**Computed density and effective hole mass of crystals that contain hafnium**

The table lists density and effective hole mass for 10 crystals that contain hafnium. All values were calculated with r2SCAN+rVV10 in the unnamed code.

| crystal | structure | density (g/cm³) | hole mass (mₑ) |
|---|---|---|---|
| HfTi2GeO8 | Pmm2 | 6.0 | 2.17 |
| Zr3HfSe12 | Cm | 6.1 | 0.55 |
| MgHfAl2O6 | R32 | 6.3 | 0.84 |
| HfSiSn2O8 | Cmmm | 7.2 | 1.82 |
| CaHf2PbO6 | Imm2 | 8.8 | 1.72 |
| HfTa2GeO8 | Pmm2 | 9.0 | 1.84 |
| HfTiPb2O6 | P4mm | 9.1 | 0.54 |
| ZrHf2Pb3O9 | P-3m1 | 9.5 | 0.51 |
| Hf3SnPb2O9 | P-3m1 | 9.6 | 0.50 |
| HfPbO3 | cubic perovskite | 10.3 | 0.50 |

On the whole, the density drops as the effective hole mass rises. The tendency does not hold for HfTa2GeO8 and Zr3HfSe12. HfTa2GeO8 has a larger effective hole mass (1.84 mₑ vs. 0.55 mₑ). Its density is nonetheless higher (9.0 g/cm³ vs. 6.1 g/cm³).